## Electron affinity and ionisation energy of films that contain antimony

The table below lists the electron affinity and ionisation energy of 10 films that contain antimony, all calculated with LDA in GPAW. The geometry of each crystal comes from an earlier relaxation with PBE.

\begin{tabular}{lrrrr}
\hline
crystal & crystal structure & film & electron affinity (eV) & ionisation energy (eV) \\
\hline
AlGaSbP(11-20) & R3m & 4.1 Å & 3.975 & 5.616 \\
Al2SbAs(100) & P-4m2 & 19.1 Å & 4.485 & 5.089 \\
B3SbP2(11-20) & P3m1 & 6.8 Å & 4.859 & 5.098 \\
Ga3SbAs2(11-20) & P3m1 & 10.4 Å & 4.383 & 4.979 \\
Ga2SbP(11-20) & – & 8 Å, Sb at the surface & 4.159 & 5.175 \\
GaInSb2(11-20) & R3m & 6.8 Å & 4.540 & 4.721 \\
NaZnSb(100) & – & 9 Å, Zn at the surface & 3.616 & 3.712 \\
CdSnSb2(11-20) & R3m & 9.4 Å & 4.554 & 4.640 \\
PdSbTe(001) & P2\_13 & 6.6 Å & 4.944 & 4.992 \\
CaGa2Sb2(11-20) & R-3m & 8.7 Å & 3.954 & 4.105 \\
\hline
\end{tabular}

In this set, the electron affinity does not follow the ionisation energy in any recognisable way.